Values of maximum atomic spin moment and distance to the site's neighbours are given for 10 point defects in crystals that contain potassium. They were obtained from PBEsol calculations run in VASP.

\begin{tabular}{lrrrr}
\hline
crystal & crystal structure & defect & max. spin moment of an atom (μB) & mean distance to neighbours (Å) \\
\hline
KBiF6 & P4\_2/mcm & Si-doped, cell of 32 atoms & 0.2 & 1.70 \\
K2V2MnO7 & P-42\_1m & Ti-doped, cell of 24 atoms & 4.1 & 1.82 \\
K3Mo2IO7 & P6\_3/mmc & Nb-doped, cell of 26 atoms & 0.3 & 1.86 \\
K2AlF5 & P4/mmm & Hg-doped, cell of 32 atoms & 0.3 & 2.16 \\
KNiF3 & cubic perovskite & Cd-doped, cell of 30 atoms & 1.6 & 2.20 \\
KMgF3 & cubic perovskite & Sb-doped, cell of 35 atoms & 0.3 & 2.27 \\
K3NaCr2O8 & P-3m1 & 4.17\% Br & 0.8 & 2.27 \\
K2MoCl6 & Fm-3m & W-doped, cell of 36 atoms & 1.8 & 2.34 \\
K2BrCl & R-3m & S-doped, cell of 28 atoms & 0.5 & 3.21 \\
K2Se & I4/mmm & P-doped, +1.5\% biaxial strain in the (001) plane, cell of 24 atoms & 0.3 & 3.33 \\
\hline
\end{tabular}

The distance to the site's neighbours does not follow the maximum atomic spin moment in any consistent way here.